This table holds calculated transverse speed of sound, mean nearest-neighbour distance, bulk modulus and density for 9 crystals of two elements. The method was r2SCAN+SOC, run in VASP.

| crystal | structure | transverse speed of sound (km/s) | mean nearest-neighbour distance (Å) | bulk modulus (GPa) | density (g/cm³) |
|---|---|---|---|---|---|
| AlF3 | ReO3 type | 5.3 | 1.80 | 141 | 3.008 |
| TaAs | I4_1md | 2.9 | 2.61 | 186 | 12.200 |
| InN | rock salt | 3.6 | 2.33 | 190 | 8.443 |
| ScF3 | ReO3 type | 4.1 | 2.02 | 99 | 2.564 |
| TaP | I4_1md | 3.3 | 2.53 | 213 | 11.161 |
| AlN | rock salt | 7.7 | 2.02 | 279 | 4.145 |
| InSb | wurtzite | 2.0 | 2.84 | 45 | 5.571 |
| TlCl | rock salt | 1.1 | 3.21 | 22 | 6.022 |
| InAs | wurtzite | 2.3 | 2.64 | 57 | 5.533 |

The transverse speed of sound ranges from 1.1 km/s for TlCl to 7.7 km/s for AlN. In most pairs of crystals, the one with the higher transverse speed of sound has the smaller mean nearest-neighbour distance. Check AlN and AlF3 for yourself. AlN has the higher transverse speed of sound (7.7 km/s, against 5.3 km/s for AlF3), yet its mean nearest-neighbour distance (2.02 Å) is larger than that of AlF3 (1.80 Å).